The table below lists the density and density of states near the Fermi level of 9 crystals that contain ruthenium, all calculated with PBE in VASP.

```
crystal,structure,density (g/cm³),DOS within 0.2 eV of the Fermi level (states/eV per atom)
Ru6SiGe,P4/mmm,10.61,1.7
Ru3Mo2,R-3m,11.22,1.2
TaRu2,cubic Laves,13.62,1.2
Ru4N,Pm-3m,10.96,1.2
Ni2CuRu,P-6m2,9.71,1.1
RuMo,P4/mmm,11.04,1.1
Al3Co2CuRu2,P2/m,7.68,1.0
Ru2MoSi4Ge2,Cm,7.08,0.4
Sr2ZrRuO6,Pmm2,5.68,0.2
```

Of all the crystals here, Ru6SiGe has the highest density of states near the Fermi level (1.7 states/eV per atom) and Sr2ZrRuO6 the lowest (0.2 states/eV per atom). There is a clear tendency here for a higher density of states near the Fermi level to come with a higher density. Ru6SiGe and Ru3Mo2 go against this trend. Ru6SiGe has the higher density of states near the Fermi level (1.7 states/eV per atom against 1.2 states/eV per atom), yet its density is lower, at 10.61 g/cm³ against 11.22 g/cm³.

Measured volumes are usually slightly smaller than those from PBE, so the densities from PBE are usually slightly too low.